### Results for point defects in crystals that contain zinc: change in volume per atom and distance to the site's neighbours

For each of 13 point defects in crystals that contain zinc, the table gives the change in volume per atom and distance to the site's neighbours as calculated with PBEsol in VASP.

```
crystal,crystal structure,defect,change in volume (%),mean distance to neighbours (Å)
ZnCdTe2,R3m,25% I,6.66,2.852
KZnF3,cubic perovskite,"Ba-doped, cell of 40 atoms",3.16,2.812
MgZnCd2S4,P3m1,"Sb-doped, cell of 32 atoms",2.67,2.728
ZnCd2Hg2Te5,R3m,"Bi-doped, cell of 30 atoms",2.52,3.027
Zn3P2,Ia-3,"Sn-doped, cell of 40 atoms",1.85,2.628
ZnSiN2,R3m,"O-doped, cell of 28 atoms",1.76,2.028
ZnAl2O4,spinel,25% Ga,1.65,1.970
Mg2Zn3Cd3O8,P3m1,25% Au,1.38,2.326
Zn2Cd5S7,R3m,14.3% As,1.10,2.633
Zn3CdO4,P3m1,"16.7% Ga, +0.75% biaxial strain in the (0001) plane",0.97,1.949
CaZn5,P6/mmm,3.33% Al,0.44,2.600
ZnCdO2,P3m1,16.7% In,0.21,2.133
ZnS,P6_3mc,5.56% P,0.15,2.297
```

The change in volume per atom and the distance to the site's neighbours tend to move together in this set: crystals with a larger change in volume per atom usually have a larger distance to the site's neighbours. O-doped ZnSiN2 does not follow this: its change in volume per atom is larger than that of CaZn5 with 3.33% Al (1.76 % against 0.44 %), yet its distance to the site's neighbours is smaller (2.028 Å against 2.600 Å). ZnAl2O4 with 25% Ga and ZnS with 5.56% P likewise do not follow the tendency. With 1.65 % against 0.15 %, ZnAl2O4 with 25% Ga has the larger change in volume per atom, while its distance to the site's neighbours, 1.970 Å, is smaller than the 2.297 Å of ZnS with 5.56% P. The mean distance to the site's neighbours is 2.095 Å for the 4 crystals that contain oxygen and 2.623 Å for all other crystals in the table. The distance to the site's neighbours is largest for Bi-doped ZnCd2Hg2Te5 (3.027 Å) and smallest for Zn3CdO4 with 16.7% Ga (1.949 Å).